## Computed change in volume per atom and density of states near the Fermi level of silicon-doped crystals that contain boron

This table holds 6 silicon-doped crystals that contain boron. Its columns give the change in volume per atom and density of states near the Fermi level. All values came from r2SCAN calculations in VASP.

```
crystal,crystal structure,defect,change in volume (%),DOS within 0.4 eV of the Fermi level (states/eV per atom)
HfTaB2,P4/mmm,"Si-doped, cell of 32 atoms",2.2,0.31
InB2As2P,P3m1,"Si-doped, cell of 24 atoms",4.2,0.19
AlBSb2,R3m,"Si-doped, cell of 28 atoms",3.0,0.16
AlB2,P6/mmm,"Si-doped, cell of 24 atoms",0.8,0.12
GaBAsP,R3m,"Si-doped, cell of 28 atoms",-1.2,0.11
B3PN2,P3m1,"Si-doped, cell of 24 atoms",-0.3,0.06
```

We saw a tendency in the table. Where the change in volume per atom was larger, the density of states near the Fermi level was mostly higher too. The tendency failed for Si-doped InB2As2P and Si-doped HfTaB2. Si-doped InB2As2P had a larger change in volume per atom (4.2 % against 2.2 %). But its density of states near the Fermi level of 0.19 states/eV per atom was lower than the 0.31 states/eV per atom of Si-doped HfTaB2. Si-doped InB2As2P had the largest change in volume per atom in the table, 4.2 %. Si-doped GaBAsP had the smallest, −1.2 %.